### Calculated density of states near the Fermi level, work function and surface energy of films with (110) faces

Listed here are the density of states near the Fermi level, work function and surface energy of 8 films with (110) faces. Each value was computed with LDA in CP2K.

```json
[
  {"crystal": "ZrTiSi2Ge2(110)", "crystal structure": "F222", "film": "4.3 Å", "DOS within 0.2 eV of the Fermi level (states/eV per atom)": 0.51, "work function (eV)": 4.5, "surface energy (J/m²)": 1.534},
  {"crystal": "Si2Sn(110)", "crystal structure": "I4_1/amd", "film": "3.5 Å", "DOS within 0.2 eV of the Fermi level (states/eV per atom)": 0.49, "work function (eV)": 4.6, "surface energy (J/m²)": 1.050},
  {"crystal": "MoSiGe(110)", "crystal structure": "I4mm", "film": "11.5 Å", "DOS within 0.2 eV of the Fermi level (states/eV per atom)": 0.52, "work function (eV)": 4.6, "surface energy (J/m²)": 2.339},
  {"crystal": "MoSi2(110)", "crystal structure": "I4/mmm", "film": "6.8 Å", "DOS within 0.2 eV of the Fermi level (states/eV per atom)": 0.53, "work function (eV)": 4.7, "surface energy (J/m²)": 2.573},
  {"crystal": "AlSb(110)", "crystal structure": "Cmcm", "film": "12.5 Å", "DOS within 0.2 eV of the Fermi level (states/eV per atom)": 0.44, "work function (eV)": 4.8, "surface energy (J/m²)": 0.526},
  {"crystal": "AlNi(110)", "crystal structure": "CsCl type", "film": "22.3 Å", "DOS within 0.2 eV of the Fermi level (states/eV per atom)": 0.42, "work function (eV)": 4.9, "surface energy (J/m²)": 1.924},
  {"crystal": "Al2CoNi(110)", "crystal structure": "P4/mmm", "film": "11.9 Å", "DOS within 0.2 eV of the Fermi level (states/eV per atom)": 0.57, "work function (eV)": 4.9, "surface energy (J/m²)": 2.188},
  {"crystal": "VNi2(110)", "crystal structure": "Immm", "film": "10.2 Å", "DOS within 0.2 eV of the Fermi level (states/eV per atom)": 0.87, "work function (eV)": 5.1, "surface energy (J/m²)": 2.821}
]
```

The density of states near the Fermi level and the surface energy tend to go together. A higher density of states near the Fermi level usually comes with a higher surface energy. Compare Si2Sn(110) and AlNi(110). The density of states near the Fermi level is higher for Si2Sn(110) (0.49 states/eV per atom) than for AlNi(110) (0.42 states/eV per atom). The surface energy is lower for Si2Sn(110) (1.050 J/m²) than for AlNi(110) (1.924 J/m²).